## A table of band gaps for crystals that contain sulfur

In this section we turn to 11 crystals that contain sulfur, whose band gaps were calculated with rSCAN using GPAW and are set out in the table below. It should be said that the structures were not relaxed in these calculations but had been relaxed beforehand with rev-vdW-DF2. The column of mean atomic masses is derived from the formulae and does not depend on the calculations.

| crystal | structure | mean atomic mass (u) | band gap (eV) |
|---|---|---|---|
| W3MoS8 | P-6m2 | 75.33 | 0.976 |
| MoS2 | P6_3/mmc | 53.36 | 0.959 |
| Ga4TeSe2S | Cm | 74.56 | 0.662 |
| Pb2SeS | R-3m | 131.36 | 0.591 |
| Pb4Se3S | Pmm2 | 137.22 | 0.541 |
| Mo2Te3S | P3m1 | 101.13 | 0.290 |
| NbReTe2S2 | P-6m2 | 99.74 | 0.000 |
| Nb3MoSe6S2 | P3m1 | 76.05 | 0.000 |
| NbReS4 | P-6m2 | 67.89 | 0.000 |
| ReMoTe2S2 | P-6m2 | 100.25 | 0.000 |
| Ag2SnPbS5 | P3m1 | 77.99 | 0.000 |

W3MoS8, with a mean atomic mass of 75.33 u, and Nb3MoSe6S2, with 76.05 u, are hardly to be told apart by this measure, but their band gaps, 0.976 eV and 0.000 eV, are clearly different. If one sets the band gap against the mean atomic mass, no consistent pattern emerges for these crystals. Averaged over the 3 crystals that contain niobium, the band gap comes to 0.000 eV, compared with 0.502 eV for the remainder.